Calculations with PBE+D3(BJ) in GPAW 26.7.0 gave the density of states near the Fermi level and substitution energy of 17 phosphorus-doped crystals, which are collected in the table.

```json
[
  {"crystal": "ZrSnSe4", "crystal structure": "P2/m", "defect": "P-doped, cell of 24 atoms", "DOS within 0.4 eV of the Fermi level (states/eV per atom)": 0.284, "substitution energy (eV)": 1.64},
  {"crystal": "NbMoSe3S", "crystal structure": "P3m1", "defect": "P-doped, cell of 36 atoms", "DOS within 0.4 eV of the Fermi level (states/eV per atom)": 0.383, "substitution energy (eV)": 1.96},
  {"crystal": "NbMoSe2S2", "crystal structure": "P-6m2", "defect": "P-doped, cell of 24 atoms", "DOS within 0.4 eV of the Fermi level (states/eV per atom)": 0.409, "substitution energy (eV)": 1.36},
  {"crystal": "HfTiSe2S2", "crystal structure": "Pm", "defect": "P-doped, cell of 24 atoms", "DOS within 0.4 eV of the Fermi level (states/eV per atom)": 0.219, "substitution energy (eV)": 2.22},
  {"crystal": "Zr2Pt3Se8S2", "crystal structure": "P-3m1", "defect": "P-doped, cell of 45 atoms", "DOS within 0.4 eV of the Fermi level (states/eV per atom)": 0.196, "substitution energy (eV)": 1.85},
  {"crystal": "PtSnSe4", "crystal structure": "P-3m1", "defect": "P-doped, cell of 24 atoms", "DOS within 0.4 eV of the Fermi level (states/eV per atom)": 0.253, "substitution energy (eV)": 0.51},
  {"crystal": "NbWSe4", "crystal structure": "P-3m1", "defect": "P-doped, cell of 36 atoms", "DOS within 0.4 eV of the Fermi level (states/eV per atom)": 0.397, "substitution energy (eV)": 1.41},
  {"crystal": "TaWSe4", "crystal structure": "P-6m2", "defect": "P-doped, cell of 24 atoms", "DOS within 0.4 eV of the Fermi level (states/eV per atom)": 0.472, "substitution energy (eV)": 1.21},
  {"crystal": "TaWS4", "crystal structure": "P-6m2", "defect": "P-doped, cell of 24 atoms", "DOS within 0.4 eV of the Fermi level (states/eV per atom)": 0.351, "substitution energy (eV)": 2.21},
  {"crystal": "PtSeS", "crystal structure": "P3m1", "defect": "P-doped, cell of 27 atoms", "DOS within 0.4 eV of the Fermi level (states/eV per atom)": 0.211, "substitution energy (eV)": 0.26},
  {"crystal": "NbVW2S8", "crystal structure": "Pmm2", "defect": "P-doped, cell of 24 atoms", "DOS within 0.4 eV of the Fermi level (states/eV per atom)": 0.411, "substitution energy (eV)": 1.84},
  {"crystal": "HfTe2", "crystal structure": "CdI2 type", "defect": "P-doped, cell of 27 atoms", "DOS within 0.4 eV of the Fermi level (states/eV per atom)": 0.262, "substitution energy (eV)": 0.52},
  {"crystal": "TiTe2", "crystal structure": "CdI2 type", "defect": "P-doped, cell of 27 atoms", "DOS within 0.4 eV of the Fermi level (states/eV per atom)": 0.454, "substitution energy (eV)": 0.61},
  {"crystal": "PdPtTe2", "crystal structure": "R3m", "defect": "P-doped, cell of 28 atoms", "DOS within 0.4 eV of the Fermi level (states/eV per atom)": 0.480, "substitution energy (eV)": 0.71},
  {"crystal": "VSeS", "crystal structure": "P6_3mc", "defect": "P-doped, cell of 24 atoms", "DOS within 0.4 eV of the Fermi level (states/eV per atom)": 0.646, "substitution energy (eV)": 1.42},
  {"crystal": "TiMoSe3S", "crystal structure": "P3m1", "defect": "P-doped, cell of 24 atoms", "DOS within 0.4 eV of the Fermi level (states/eV per atom)": 0.296, "substitution energy (eV)": 1.65},
  {"crystal": "TaMo3S8", "crystal structure": "Pmm2", "defect": "P-doped, cell of 24 atoms", "DOS within 0.4 eV of the Fermi level (states/eV per atom)": 0.298, "substitution energy (eV)": 2.24}
]
```

Among these crystals the density of states near the Fermi level is highest for P-doped VSeS (0.646 states/eV per atom) and lowest for P-doped Zr2Pt3Se8S2 (0.196 states/eV per atom). A plot of the density of states near the Fermi level against the substitution energy for these crystals would show no clear trend. With a substitution energy of 1.41 eV, P-doped NbWSe4 is close to P-doped VSeS (1.42 eV). The density of states near the Fermi level of the two is nonetheless quite different, 0.397 states/eV per atom for P-doped NbWSe4 and 0.646 states/eV per atom for P-doped VSeS.